What follows is a table of 8 crystals of space group R-3m that contain zirconium, each given with its mean nearest-neighbour distance, density of states near the Fermi level, lattice parameter c and density. None of these figures was measured: they come from calculations with PW91, carried out in SIESTA 5.4.2.

| crystal | mean nearest-neighbour distance (Å) | DOS within 0.2 eV of the Fermi level (states/eV per atom) | c (Å) | density (g/cm³) |
|---|---|---|---|---|
| Li5Zr2 | 2.7460 | 0.75 | 20.42 | 2.6 |
| ZrHfC2 | 2.3377 | 0.15 | 16.23 | 9.5 |
| Zr2CN | 2.3263 | 0.26 | 16.17 | 6.8 |
| ZrHfN2 | 2.2736 | 0.32 | 15.93 | 10.3 |
| ZrNbN2 | 2.2525 | 0.37 | 15.58 | 7.7 |
| ZrWN2 | 2.2226 | 0.48 | 15.16 | 11.2 |
| ZrMoN2 | 2.2348 | 0.55 | 15.07 | 8.0 |
| ZrAlC2 | 2.2532 | 0.58 | 15.06 | 5.1 |

There is a general tendency for the mean nearest-neighbour distance to be larger where the lattice parameter c is larger. One departure from the rule concerns ZrWN2 and ZrAlC2. Although ZrWN2 has the larger lattice parameter c (15.16 Å, compared with 15.06 Å), its mean nearest-neighbour distance of 2.2226 Å is smaller than the 2.2532 Å of ZrAlC2. Of all the entries, Li5Zr2 shows the largest lattice parameter c and ZrAlC2 the smallest: 20.42 Å against 15.06 Å.